# Calculated shear modulus, bulk modulus, elastic constant C11 and lattice parameter c for crystals of the CdI2 type

Below are the shear modulus, bulk modulus, elastic constant C11 and lattice parameter c of 7 crystals of the CdI2 type, all calculated with vdW-DF-C09 in SIESTA.

| crystal | shear modulus (GPa) | bulk modulus (GPa) | C11 (GPa) | c (Å) |
|---|---|---|---|---|
| SnS2 | 26.23 | 41 | 129.07 | 5.7074 |
| ZrS2 | 31.56 | 44 | 143.23 | 5.7241 |
| PtTe2 | 30.05 | 61 | 144.08 | 5.2924 |
| TiS2 | 35.81 | 48 | 151.74 | 5.5527 |
| HfS2 | 32.79 | 46 | 153.09 | 5.7231 |
| PtSe2 | 33.19 | 64 | 174.13 | 5.0329 |
| VS2 | 43.39 | 57 | 194.92 | 5.6554 |

The largest lattice parameter c belongs to ZrS2 (5.7241 Å), while PtSe2 has the smallest (5.0329 Å). On the whole, the lattice parameter c falls as the bulk modulus rises in this table. Against this, ZrS2 has a higher bulk modulus than SnS2 (44 GPa against 41 GPa), while its lattice parameter c is larger: 5.7241 Å against 5.7074 Å.